## Calculated density of states near the Fermi level and work function of films that contain germanium

Each row of the table is one of 10 films that contain germanium, and the columns give its density of states near the Fermi level and work function. The numbers were calculated in CP2K 2026.2 with PBEsol. The atomic positions and cell shapes were taken from a prior relaxation with PBE.

```
crystal	crystal structure	film	DOS within 0.2 eV of the Fermi level (states/eV per atom)	work function (eV)
Ti2NiIrGe2(100)	Pmn2_1	7.7 Å	0.85	4.555
VMo3Si2Ge2(100)	–	10 Å, V at the surface	0.81	4.316
Mo2SiGe(100)	P2_1	9.9 Å	0.76	4.375
CoIrSiGe(100)	P2_1	13.9 Å	0.70	4.637
Ta3SiGe5(001)	C2	6.8 Å	0.68	4.641
ZrTiSi2Ge2(110)	F222	8.8 Å	0.61	4.122
W3Si4Ge2(100)	C2/m	16.0 Å	0.52	4.528
Ni2SiGe(100)	Pmn2_1	5.1 Å	0.49	4.643
CoNiSiGe(100)	P2_1	13.7 Å	0.46	4.806
GePb3C2(11-20)	P3m1	6.0 Å	0.21	3.627
```

The density of states near the Fermi level ranges from 0.21 states/eV per atom for GePb3C2(11-20) to 0.85 states/eV per atom for Ti2NiIrGe2(100). The density of states near the Fermi level and the work function do not follow each other in any clear way here.